The values in the table are not measured but calculated: formation energy, volume per atom and bulk modulus for 13 crystals that contain boron, obtained with SevenNet-0 in SevenNet.

| crystal | structure | formation energy (eV/atom) | volume per atom (Å³) | bulk modulus (GPa) |
|---|---|---|---|---|
| TaNbB2O8 | Pmma | −2.62 | 9.2 | 247 |
| HfTiTaNbB8 | Pmmm | −0.92 | 9.2 | 272 |
| Hf2TaNbB8 | Pmmm | −0.88 | 9.6 | 260 |
| Sc2InBN4 | Cm | −0.87 | 14.5 | 72 |
| Al4BP5 | Cm | −0.48 | 18.8 | 98 |
| Fe3NiB4 | Pmn2_1 | −0.38 | 7.9 | 246 |
| Fe4B3 | C2/c | −0.37 | 8.6 | 257 |
| Al3Ga2BAs6 | P31m | −0.30 | 21.8 | 68 |
| GaB3P4 | P-43m | −0.28 | 13.5 | 108 |
| Mg2Ni3B | R-3m | −0.26 | 11.8 | 144 |
| AlWB3 | Cm | −0.23 | 10.3 | 221 |
| GaBP2 | R3m | −0.18 | 15.6 | 101 |
| Ni3B | R-3c | −0.16 | 10.0 | 184 |

The highest bulk modulus in the table is that of HfTiTaNbB8, at 272 GPa. At the other end stands Al3Ga2BAs6, with 68 GPa. Here the volume per atom and the bulk modulus tend to move in opposite directions. Not every pair follows this. Although Hf2TaNbB8 has a larger volume per atom than Fe3NiB4 (9.6 Å³ against 7.9 Å³), its bulk modulus is higher (260 GPa against 246 GPa). Splitting the table helps: the 3 crystals that contain niobium average 260 GPa in bulk modulus, while the others average 150 GPa.